Below are 7 crystals of space group P4_32_12. Their volume per atom and density were computed at the MACE-MPA-0 level with MACE. The mean atomic mass is not a calculated result. It follows directly from the chemical formula.

| crystal | volume per atom (Å³) | mean atomic mass (u) | density (g/cm³) |
|---|---|---|---|
| Ba3Sn2 | 39.93 | 129.9 | 5.4 |
| Sn | 31.78 | 118.7 | 6.2 |
| Ag2S | 20.99 | 82.6 | 6.5 |
| Ge | 21.96 | 72.6 | 5.5 |
| Cu2S | 14.96 | 53.1 | 5.9 |
| Si | 18.02 | 28.1 | 2.6 |
| C | 5.48 | 12.0 | 3.6 |

The mean atomic mass and the volume per atom go roughly hand in hand here. A higher mean atomic mass generally comes with a larger volume per atom. An exception to the trend: Ag2S has a higher mean atomic mass than Ge (82.6 u against 72.6 u), but a smaller volume per atom (20.99 Å³ against 21.96 Å³). The volume per atom ranges from 5.48 Å³ for C to 39.93 Å³ for Ba3Sn2. So Ba3Sn2 has the largest value, and C has the smallest.